Calculated density of states near the Fermi level, volume per atom and formation energy of crystals of space group Pmm2

We report the density of states near the Fermi level, volume per atom and formation energy of 11 crystals of space group Pmm2, calculated at the PBEsol level with VASP.

| crystal | DOS within 0.2 eV of the Fermi level (states/eV per atom) | volume per atom (Å³) | formation energy (eV/atom) |
|---|---|---|---|
| TaVP2 | 0.244 | 14.3 | −0.9271 |
| InAgAu2 | 0.263 | 18.0 | −0.1321 |
| In2Sb2As3P | 0.280 | 22.9 | −0.0152 |
| In2Cu3Ag3 | 0.298 | 16.5 | 0.1662 |
| AlGaB2As4 | 0.307 | 18.3 | 0.4465 |
| YGaH2Se2 | 0.447 | 15.4 | −0.5458 |
| Al2Ni3Cu3 | 0.485 | 11.4 | −0.3301 |
| Pt2Ir2WMo3 | 0.513 | 14.7 | −0.3535 |
| CoCu4Ag3 | 0.666 | 13.3 | 0.2072 |
| Co6NiPd | 0.968 | 11.0 | 0.0524 |
| Co6NiRh | 0.999 | 10.9 | 0.0247 |

The data show a tendency for density of states near the Fermi level to be lower where volume per atom is larger. For AlGaB2As4 and TaVP2, the trend is reversed: 18.3 Å³ against 14.3 Å³ in volume per atom, but 0.307 states/eV per atom against 0.244 states/eV per atom in density of states near the Fermi level, so the density of states near the Fermi level of AlGaB2As4 is higher.